Each row of the table is one of 11 crystals that contain hydrogen. The columns give the volume per atom and birefringence. These are results of LDA calculations in VASP 6.6.1.

\begin{tabular}{lrrr}
\hline
crystal & structure & volume per atom (Å³) & birefringence, extraordinary less ordinary index \\
\hline
CsKHI & P4mm & 39.2 & -0.0381 \\
BaHI & P4/nmm & 26.4 & 0.0109 \\
CsCaH3 & cubic perovskite & 17.9 & 0.0000 \\
KNaH2 & P4/mmm & 17.1 & -0.0167 \\
CsHF2 & I4/mcm & 16.5 & 0.0050 \\
CsKH2F4 & I422 & 14.8 & -0.0092 \\
KHF2 & I4/mcm & 12.1 & -0.0211 \\
BaLiH3 & cubic perovskite & 11.8 & 0.0000 \\
BaCaLi2H6 & Fm-3m & 10.4 & 0.0000 \\
CaLiH3 & cubic perovskite & 8.8 & 0.0000 \\
CaMgFeH6 & F-43m & 7.9 & 0.0000 \\
\hline
\end{tabular}

There is no clear link between the birefringence and the volume per atom in this set. Averaged over the 4 crystals that contain potassium, the birefringence is -0.0213. Averaged over the others, it is 0.0023. The highest birefringence in the table belongs to BaHI, at 0.0109. The lowest belongs to CsKHI, at -0.0381.

Expect LDA to give slightly small volumes. The densities then turn out slightly too high.